The following table summarises volume per atom and density for 20 crystals of space group P6_3/mmc. The values were computed in VASP at the RPBE level. Unlike the other values, the mean atomic mass was not calculated but taken from the formula.

```
crystal  mean atomic mass (u)  volume per atom (Å³)  density (g/cm³)
Ir                     192.22                 14.74            21.66
Re2C                   128.14                 11.82            18.00
Au                     196.97                 18.49            17.69
Ta                     180.95                 19.13            15.71
Pd                     106.42                 15.81            11.18
Bi                     208.98                 32.57            10.65
Pb                     207.20                 33.24            10.35
Lu                     174.97                 30.68             9.47
Ni                      58.69                 11.24             8.67
Mn                      54.94                 11.13             8.20
Nb                      92.91                 18.98             8.13
Te                     127.60                 33.44             6.34
As                      74.92                 19.70             6.32
V                       50.94                 14.23             5.95
Ga                      69.72                 19.70             5.88
La                     138.91                 39.33             5.87
Ba                     137.33                 69.30             3.29
Sc                      44.96                 25.74             2.90
Mg                      24.30                 23.76             1.70
Na                      22.99                 39.68             0.96
```

Values of the density range from 0.96 g/cm³ for Na to 21.66 g/cm³ for Ir. A general tendency is seen: as the mean atomic mass becomes higher, the density mostly becomes higher too. The tendency does not hold for La compared with Ni. With mean atomic mass values of 138.91 u and 58.69 u, their densities are 5.87 g/cm³ and 8.67 g/cm³, so the density of La is lower. The volume per atom is 39.33 Å³ for La and 11.24 Å³ for Ni. This difference is why La is less dense although its atoms are heavier: density is mean atomic mass divided by volume per atom. Likewise, the tendency is not followed by Ba and Mn. A higher mean atomic mass is found for Ba than for Mn (137.33 u and 54.94 u, respectively), while the density of Ba, at 3.29 g/cm³, is lower than that of Mn, at 8.20 g/cm³. Ba is less dense than Mn although its atoms are heavier. This is because they take up more room, 69.30 Å³ per atom against 11.13 Å³, and density is mean atomic mass divided by volume per atom. Although the mean atomic mass is almost equal for Re2C and Te (128.14 u against 127.60 u), the density differs clearly, at 18.00 g/cm³ and 6.34 g/cm³.